# Crystals of space group Cmm2 that contain oxygen and their density and volume per atom

Below, 15 crystals of space group Cmm2 that contain oxygen are listed together with their density and volume per atom. All values were obtained from calculations with PBEsol in GPAW 26.7.0.

```
crystal	density (g/cm³)	volume per atom (Å³)
Ba3Ti2SnO9	6.45	13.2
TaFeO4	7.45	11.2
NaSn2BiO6	7.02	13.4
Ti2GeSnO8	5.42	10.6
HfGe2SnO8	7.25	10.9
V2WO8	4.87	12.8
Hf2GeSnO8	8.02	11.7
Nb2MoO8	4.47	13.8
WMoO6	5.60	13.9
TaNb2VO8	6.67	11.3
HfTi2VO8	5.82	10.8
Ti2VWO8	6.04	10.5
Ta2NbVO8	7.72	11.4
HfSiSn2O8	7.12	11.1
TiNbV2O8	4.91	10.4
```

- Among the crystals listed, WMoO6 has the largest volume per atom, at 13.9 Å³, and TiNbV2O8 the smallest, at 10.4 Å³.
- The density and the volume per atom vary largely independently of each other in the table.
- In terms of mean atomic mass (in u) and volume per atom (in Å³), the density in g/cm³ is given by 1.6605 times the ratio of the two.